The table below lists density of states near the Fermi level, degree of spin polarisation near the Fermi level and maximum atomic spin moment for 7 crystals of four elements, calculated with LDA in VASP. Before these calculations, the structures were relaxed with PBEsol, which is not the method used here. The mean atomic mass in the table is not a result of the calculations. It follows directly from the chemical formula.

| crystal | structure | DOS within 0.2 eV of the Fermi level (states/eV per atom) | degree of spin polarisation (%) | max. spin moment of an atom (μB) | mean atomic mass (u) |
|---|---|---|---|---|---|
| AlCoNiCu | I-4m2 | 1.23 | 51.9 | 0.494 | 52.04 |
| ScFeBC | P4mm | 0.67 | 49.6 | 1.348 | 30.91 |
| KMnCoAs2 | I-4m2 | 0.54 | 47.8 | 1.849 | 60.56 |
| MnHgSeS | R3m | 0.54 | 21.1 | 2.407 | 91.64 |
| Mn3WAs2P2 | Pm | 0.70 | 7.7 | 1.755 | 70.06 |
| RbAlCuN2 | P-4m2 | 0.68 | 7.5 | 0.081 | 40.80 |
| Mn2NiSe2S | P3m1 | 0.57 | 3.2 | 3.682 | 59.76 |

A mean density of states near the Fermi level of 0.59 states/eV per atom is found for the 4 crystals that contain manganese, and one of 0.86 states/eV per atom for the others. As a tendency, the crystals whose maximum atomic spin moment is larger show a lower density of states near the Fermi level. Against the tendency, Mn2NiSe2S shows a larger maximum atomic spin moment than KMnCoAs2 (3.682 μB against 1.849 μB) together with a higher density of states near the Fermi level (0.57 states/eV per atom against 0.54 states/eV per atom).